### Calculated elastic constant C44, lattice parameter a, Poisson's ratio and longitudinal speed of sound for crystals of space group Pm-3m that contain carbon

This table covers 13 crystals of space group Pm-3m that contain carbon. It gives their elastic constant C44, lattice parameter a, Poisson's ratio and longitudinal speed of sound, calculated with PET-OMat-S. The program was UPET 0.3.1.

| crystal | C44 (GPa) | a (Å) | Poisson's ratio | longitudinal speed of sound (km/s) |
|---|---|---|---|---|
| Zr4CN3 | 128 | 4.62 | 0.239 | 7.863 |
| ZnFe3C | 60 | 3.76 | 0.286 | 6.126 |
| ZnNi3C | 41 | 3.76 | 0.354 | 6.023 |
| V4CN3 | 127 | 4.14 | 0.280 | 9.188 |
| Mg3InC | 37 | 4.50 | 0.257 | 5.479 |
| Ti4CN3 | 160 | 4.27 | 0.230 | 9.751 |
| Zr3TaC4 | 155 | 4.64 | 0.210 | 7.490 |
| La3AlC | 33 | 5.20 | 0.231 | 4.295 |
| HfTa3C4 | 151 | 4.51 | 0.237 | 6.216 |
| MgNi3C | 47 | 3.81 | 0.331 | 6.465 |
| Hf4CN3 | 132 | 4.56 | 0.241 | 5.880 |
| Mn3GaC | 63 | 3.80 | 0.275 | 5.966 |
| Y3TlC | 61 | 4.92 | 0.171 | 4.886 |

The lattice parameter a and the Poisson's ratio tend to move in opposite directions. A larger lattice parameter a usually comes with a lower Poisson's ratio. Not every pair fits. For Zr4CN3 the lattice parameter a is 4.62 Å and the Poisson's ratio is 0.239. For Ti4CN3 they are 4.27 Å and 0.230. The Poisson's ratio of Zr4CN3 is higher, although its lattice parameter a is larger. The lattice parameter a is not monotonic in Ti4CN3 4.27 Å, Zr4CN3 4.62 Å, Hf4CN3 4.56 Å, although only one element changes down the group.